### Computed bulk modulus, Young's modulus and formation energy for a set of crystals that contain palladium

Using PET-OMat-S calculations run in UPET, the bulk modulus, Young's modulus and formation energy were determined for 10 crystals that contain palladium. The results are shown below.

```
crystal              bulk modulus (GPa)  Young's modulus (GPa)  formation energy (eV/atom)
Pd4Te7S (R3)                      66.82                  36.67                     −0.2761
InPd2Sn (P4/mmm)                  99.98                  51.20                     −0.4386
Co2Ni2PdSi10 (Imm2)              147.38                 108.64                     −0.3753
Pd3Pt3SiGe2 (P-6)                173.36                 125.43                     −0.5573
Fe4Co3Pd (Cmmm)                  169.46                 133.27                     −0.0065
PdPt3Si2Ge2 (P1)                 146.21                 136.60                     −0.5526
Fe2CoPd (Cmmm)                   169.64                 138.62                      0.0052
Ni2PdPtSi3Ge (Pm)                151.65                 165.77                     −0.4897
CuPd2Rh3 (P-62m)                 196.47                 168.46                      0.0933
PdPtIr2Si4 (Pm)                  185.65                 213.57                     −0.6862
```

At 213.57 GPa, the Young's modulus of PdPtIr2Si4 is highest among these crystals, and at 36.67 GPa, that of Pd4Te7S is lowest. On the whole, the bulk modulus follows the Young's modulus, with crystals of higher Young's modulus mostly showing a higher bulk modulus. Comparing Ni2PdPtSi3Ge with Pd3Pt3SiGe2 shows a departure from the tendency: Ni2PdPtSi3Ge has the higher Young's modulus (165.77 GPa versus 125.43 GPa) but the lower bulk modulus (151.65 GPa versus 173.36 GPa).